Computed volume per atom, formation energy and density for crystals that contain platinum

Calculations with PBE, carried out in VASP 6.6.1, provide the volume per atom, formation energy and density of the 15 crystals that contain platinum listed in the table below. The mean atomic mass requires no calculation. It is obtained from the formula of each crystal.

| crystal | structure | volume per atom (Å³) | formation energy (eV/atom) | mean atomic mass (u) | density (g/cm³) |
|---|---|---|---|---|---|
| NiPtRu2 | C2/m | 13.59 | 0.09 | 114.0 | 13.9 |
| PtRu5 | Pmmm | 14.09 | 0.06 | 116.7 | 13.8 |
| AuPd3Pt | Pmmm | 15.83 | −0.04 | 142.3 | 14.9 |
| Fe9Pt2Ge | Cmmm | 12.66 | −0.08 | 80.4 | 10.6 |
| Fe4NiPd2Pt | C2/m | 13.26 | −0.10 | 86.2 | 10.8 |
| Fe3Pt2 | I4/mmm | 13.48 | −0.10 | 111.5 | 13.7 |
| Pt2PbTeS2 | P-4m2 | 25.11 | −0.26 | 131.5 | 8.7 |
| Pt2Ge | P-62m | 15.85 | −0.34 | 154.3 | 16.2 |
| Ni3PtSi8 | P4/mmm | 14.20 | −0.36 | 49.7 | 5.8 |
| Pt5IrSiGe2 | Pm | 15.58 | −0.37 | 149.0 | 15.9 |
| Co2Pt2SiGe3 | Pm | 14.74 | −0.40 | 94.3 | 10.6 |
| Pd3PtGe4 | Pm | 16.70 | −0.47 | 100.6 | 10.0 |
| LiPt2Sn | P6_3/mmc | 18.06 | −0.48 | 129.0 | 11.9 |
| Li2Al4NiPt | R-3m | 13.44 | −0.65 | 46.9 | 5.8 |
| Lu3InPt3Sn2 | Amm2 | 21.25 | −1.00 | 162.5 | 12.7 |

A tendency can be observed for the volume per atom to be larger in crystals whose mean atomic mass is higher, though not without exceptions. NiPtRu2 departs from this tendency: its mean atomic mass is higher than that of Co2Pt2SiGe3 (114.0 u against 94.3 u), yet its volume per atom is smaller (13.59 Å³ against 14.74 Å³). Averaged over the 3 crystals that contain iron, the volume per atom is 13.13 Å³. For the others, the mean is 16.54 Å³.